Computed net spin moment per atom and lattice parameter c for crystals of space group Imm2 that contain oxygen

The table lists the net spin moment per atom and lattice parameter c of 6 crystals of space group Imm2 that contain oxygen, calculated with LDA in the unnamed plane-wave code.

| crystal | net moment per atom (μB) | c (Å) |
|---|---|---|
| ZrTiV2O8 | 0.167 | 5.92 |
| BaCaRu2O6 | 0.115 | 5.50 |
| TiNbV2O8 | 0.243 | 5.78 |
| BaSrRu2O6 | 0.227 | 5.55 |
| BaRu2PbO6 | 0.224 | 5.58 |
| HfTiV2O8 | 0.167 | 5.90 |

The net spin moment per atom and the lattice parameter c appear unrelated across these crystals. The largest net spin moment per atom in the table belongs to TiNbV2O8, at 0.243 μB, and the smallest to BaCaRu2O6, at 0.115 μB.